### Minimum optical phonon frequency, density, volume per atom and maximum zone-centre phonon frequency without LO shift of crystals that contain aluminium, calculated values

For 10 crystals that contain aluminium, the minimum optical phonon frequency, density, volume per atom and maximum zone-centre phonon frequency without LO shift were computed with r2SCAN in VASP. The table shows them.

```
crystal   structure  min. optical phonon at Γ (cm⁻¹)  density (g/cm³)  volume per atom (Å³)  max. phonon at Γ, no LO shift (cm⁻¹)
Al5As3P2        R3m                               61            3.200                 21.88                                460.80
GaAlN2        P-4m2                              259            4.746                 10.91                                708.71
Nb2AlCu        Pmmm                              114            7.282                 15.75                                351.81
AlH2F        P4/mmm                              242            1.947                 10.23                               2020.91
AlBP2           R3m                              146            2.588                 16.00                                712.34
AlGaBi2       P-4m2                               29            6.644                 32.16                                291.75
AlWS4          Cmmm                             −156            4.936                 19.01                                442.78
Al3InSb4      I-42m                               60            4.598                 30.83                                328.18
GaAl3N4        P3m1                              139            4.027                 10.65                                835.08
VAlFe2      Heusler                              257            6.954                 11.32                                393.79
```

AlGaBi2 has the largest volume per atom in the table (32.16 Å³). The smallest volume per atom belongs to AlH2F (10.23 Å³). On the whole, the minimum optical phonon frequency is lower where the volume per atom is larger. GaAlN2 and AlH2F go against this. The volume per atom of GaAlN2 is larger (10.91 Å³ against 10.23 Å³), but its minimum optical phonon frequency is higher (259 cm⁻¹ against 242 cm⁻¹).

One point on the phonon frequencies: the negative values are imaginary frequencies, which means this form of the structure is not stable.